Crystals of space group Fd-3m: density and volume per atom

Using VASP and PBE, I worked out the density and volume per atom of 12 crystals of space group Fd-3m. The results are gathered in the table. No calculation lies behind the mean atomic mass. The formula fixes it.

```
crystal  density (g/cm³)  volume per atom (Å³)  mean atomic mass (u)
Si3N4               3.95                  8.43                 20.04
Si3P4               2.86                 17.28                 29.74
Ca4PO               1.73                 33.20                 34.55
PdB3                4.75                 12.13                 34.71
CaS                 2.79                 21.50                 36.07
GaB                 5.23                 12.79                 40.27
Co                  8.52                 11.48                 58.93
GaCd                6.97                 21.68                 91.07
TlB                 9.00                 19.86                107.59
YHf                 8.45                 26.26                133.70
PtAs               13.21                 16.97                135.00
WTe                12.88                 20.07                155.72
```

Crystals with a higher mean atomic mass mostly turn out to have a higher density as well. Ca4PO and Si3N4 break the pattern. With 34.55 u, Ca4PO has the higher mean atomic mass (against 20.04 u for Si3N4), while its density of 1.73 g/cm³ is lower than the 3.95 g/cm³ of Si3N4. Although the atoms of Ca4PO are heavier than those of Si3N4, it ends up less dense. Each atom in Ca4PO occupies 33.20 Å³, while in Si3N4 it occupies 8.43 Å³, and with density defined as mean atomic mass over volume per atom, this difference in volume decides the matter. If I sort the table by density, PtAs comes out on top at 13.21 g/cm³ and Ca4PO at the bottom at 1.73 g/cm³. The mean atomic mass barely separates YHf (133.70 u) from PtAs (135.00 u). The density does, at 8.45 g/cm³ against 13.21 g/cm³.

With PBE, volumes usually come out slightly larger than measured ones, which makes the densities slightly too low.